The following table gives the density, mean nearest-neighbour distance and formation energy for 12 crystals that contain boron. The values are results of PBEsol calculations run in the unnamed code. Unlike the other columns, the mean atomic mass is derived from the formula alone and not from the calculations. These calculations do not establish that each of the crystals can be prepared, and some have so far been described only on paper.

| crystal | structure | mean atomic mass (u) | density (g/cm³) | mean nearest-neighbour distance (Å) | formation energy (eV/atom) |
|---|---|---|---|---|---|
| PdW2B2 | Immm | 99 | 14.72 | 2.07 | -0.2591 |
| B2SbAs | Pmm2 | 55 | 5.80 | 2.14 | 0.2195 |
| Sc2In2BN5 | Cm | 40 | 5.54 | 1.92 | -0.6741 |
| Al2InB3Sb5As | P1 | 74 | 5.32 | 2.31 | 0.2842 |
| Sc3B5As8 | Pm | 49 | 4.99 | 2.15 | -0.2142 |
| TiB | I4_1/amd | 29 | 4.70 | 2.09 | -0.8651 |
| InCu2BS4 | I-4 | 48 | 4.64 | 2.09 | -0.4466 |
| VBC2 | P6_3mc | 21 | 4.06 | 1.73 | 0.4180 |
| ScB2N3 | Cmc2_1 | 18 | 3.81 | 1.67 | -1.1047 |
| ScBAsP | R3m | 40 | 3.62 | 2.14 | -0.1937 |
| InB2PN2 | Imm2 | 33 | 3.29 | 1.65 | -0.4971 |
| LiSiBO4 | I-4 | 16 | 2.76 | 1.57 | -2.6493 |

The density and the mean atomic mass show a broad tendency to go together. Crystals with a higher density mostly also have a higher mean atomic mass. Against this tendency, TiB has a higher density than ScBAsP (4.70 g/cm³ and 3.62 g/cm³) but a lower mean atomic mass (29 u and 40 u). The comparison between ScBAsP and TiB shows that atomic mass alone does not determine density. The atoms of ScBAsP occupy more volume, at 18.524 Å³ per atom as opposed to 10.363 Å³, and this is why ScBAsP is the less dense crystal despite its heavier atoms. The crystals PdW2B2 and LiSiBO4 mark the two ends of the range in density, with 14.72 g/cm³ and 2.76 g/cm³, respectively.